Maximum atomic spin moment and maximum gap near the Fermi level for a set of zinc vacancies in crystals that contain oxygen

This table contains the maximum atomic spin moment and maximum gap near the Fermi level of 6 zinc vacancies in crystals that contain oxygen. All values were obtained from calculations with r2SCAN in the unnamed plane-wave code. Structural relaxation had been carried out beforehand with PBE, and the resulting structures were used without further change.

| crystal | crystal structure | defect | max. spin moment of an atom (μB) | max. gap near the Fermi level (eV) |
|---|---|---|---|---|
| MgZn2O3 | Cmc2_1 | Zn vacancy (site 1 of 2), cell of 23 atoms | 0.4 | 1.89 |
| MgZn4CdO6 | Cm | Zn vacancy (site 1 of 4), cell of 35 atoms | 0.3 | 1.37 |
| HfZn2SnO6 | R3 | Zn vacancy (site 2 of 2), cell of 39 atoms | 0.2 | 3.07 |
| MnZnO2 | P1 | Zn vacancy (site 1 of 2), cell of 31 atoms | 3.9 | 0.40 |
| Zn6CdO7 | C2/m | Zn vacancy (site 2 of 3), cell of 41 atoms | 0.1 | 1.14 |
| ZnCdO2 | Pmm2 | Zn vacancy, +1% biaxial strain in the (100) plane, cell of 31 atoms | 0.2 | 0.56 |

The maximum gap near the Fermi level does not appear to follow the maximum atomic spin moment in any consistent way across this set of crystals. Of the crystals in the table, the Zn vacancy in MnZnO2 has the largest maximum atomic spin moment (3.9 μB) and the Zn vacancy in Zn6CdO7 the smallest (0.1 μB). The mean maximum atomic spin moment is 0.2 μB for the 3 crystals that contain cadmium and 1.5 μB for those that do not.